# Computed mean nearest-neighbour distance and maximum zone-centre phonon frequency without LO shift of crystals of space group Cmcm

For 7 crystals of space group Cmcm, the mean nearest-neighbour distance and maximum zone-centre phonon frequency without LO shift given below were computed with CP2K 2026.2 at the LDA level. The mean atomic mass is fixed by the chemical formula and therefore does not depend on the calculations.

| crystal | mean atomic mass (u) | mean nearest-neighbour distance (Å) | max. phonon at Γ, no LO shift (cm⁻¹) |
|---|---|---|---|
| C | 12.01 | 1.51 | 1370 |
| AlGa | 48.35 | 2.66 | 270 |
| AlSb | 74.37 | 2.76 | 249 |
| InCl | 75.13 | 2.80 | 142 |
| InBr | 97.36 | 2.96 | 108 |
| CaSn | 79.39 | 3.02 | 190 |
| InI | 120.86 | 3.18 | 94 |

With some exceptions, the crystals with a higher mean atomic mass also show a larger mean nearest-neighbour distance. One departure from the trend concerns InBr and CaSn: the mean atomic mass of InBr is higher (97.36 u versus 79.39 u), yet its mean nearest-neighbour distance (2.96 Å) is smaller than that of CaSn (3.02 Å).